Density of states near the Fermi level, formation energy, volume per atom and density of crystals of two elements, calculated values

Using LDA in Quantum ESPRESSO, we calculated the density of states near the Fermi level, formation energy, volume per atom and density of 7 crystals of two elements, which the table below summarizes.

| crystal | structure | DOS within 0.2 eV of the Fermi level (states/eV per atom) | formation energy (eV/atom) | volume per atom (Å³) | density (g/cm³) |
|---|---|---|---|---|---|
| Cu3Pt2 | P-3m1 | 0.9 | 0.17 | 14.322 | 13.5 |
| NiPt | CsCl type | 1.6 | 0.00 | 12.407 | 17.0 |
| WMo | Cmmm | 0.5 | -0.01 | 15.226 | 15.3 |
| AuSn4 | Ccce | 0.4 | -0.12 | 24.096 | 9.3 |
| NbAu3 | P4/mmm | 0.5 | -0.15 | 16.571 | 17.1 |
| Ta2C | CdI2 type | 0.2 | -0.64 | 13.367 | 15.5 |
| ZrSi2 | Fddd | 0.3 | -0.66 | 15.915 | 5.1 |

The density of states near the Fermi level mostly increases together with the formation energy. The trend does not hold for Cu3Pt2 and NiPt. Although the formation energy of Cu3Pt2 is higher (0.17 eV/atom compared with 0.00 eV/atom), its density of states near the Fermi level is lower, at 0.9 states/eV per atom against 1.6 states/eV per atom.